Calculations with PBE, performed in SIESTA 5.4.2, yield the mean nearest-neighbour distance, surface energy and density of states near the Fermi level of the 13 films with (100) faces listed below.

| crystal | crystal structure | film | mean nearest-neighbour distance (Å) | surface energy (J/m²) | DOS within 0.2 eV of the Fermi level (states/eV per atom) |
|---|---|---|---|---|---|
| TaVN2(100) | Imm2 | 5.7 Å | 2.0363 | 3.2 | 0.8 |
| ZrCo2Si2(100) | I4/mmm | 3.7 Å | 2.3341 | 2.5 | 0.9 |
| HfCoNiSi2(100) | I-4m2 | 5.5 Å | 2.3419 | 2.5 | 1.0 |
| VPt2(100) | Immm | 9.6 Å | 2.5773 | 2.4 | 1.0 |
| HfTiN(100) | Cmmm | 10.4 Å | 2.1331 | 2.2 | 0.7 |
| CoCu2(100) | I4/mmm | 3.7 Å | 2.4005 | 2.2 | 0.6 |
| AlNi2As(100) | Pmn2_1 | 5.3 Å | 2.3696 | 1.6 | 0.7 |
| TiCd(100) | P4/nmm | 7.2 Å | 2.7966 | 1.5 | 1.4 |
| PdPtSi2(100) | Pmn2_1 | 5.3 Å | 2.4197 | 1.4 | 0.5 |
| Ti2SiGe3(100) | C2 | 8.6 Å | 2.5879 | 1.4 | 0.6 |
| SrPd2As2(100) | I4/mmm | 8.9 Å | 2.6568 | 0.8 | 0.4 |
| RbHg2(100) | Imma | 10.6 Å | 3.2372 | 0.5 | 0.5 |
| Ni2PI(100) | Pmn2_1 | 3.5 Å | 2.2005 | 0.3 | 0.6 |

A higher density of states near the Fermi level goes, as a rule, with a higher surface energy. An exception is TiCd(100) compared with TaVN2(100). Although TiCd(100) has the higher density of states near the Fermi level, 1.4 states/eV per atom against 0.8 states/eV per atom, its surface energy of 1.5 J/m² is lower than the 3.2 J/m² of TaVN2(100). The tendency is also violated by Ni2PI(100) relative to PdPtSi2(100). With 0.6 states/eV per atom, the density of states near the Fermi level of Ni2PI(100) is higher than the 0.5 states/eV per atom of PdPtSi2(100), whereas the surface energy of Ni2PI(100) is lower, at 0.3 J/m² against 1.4 J/m².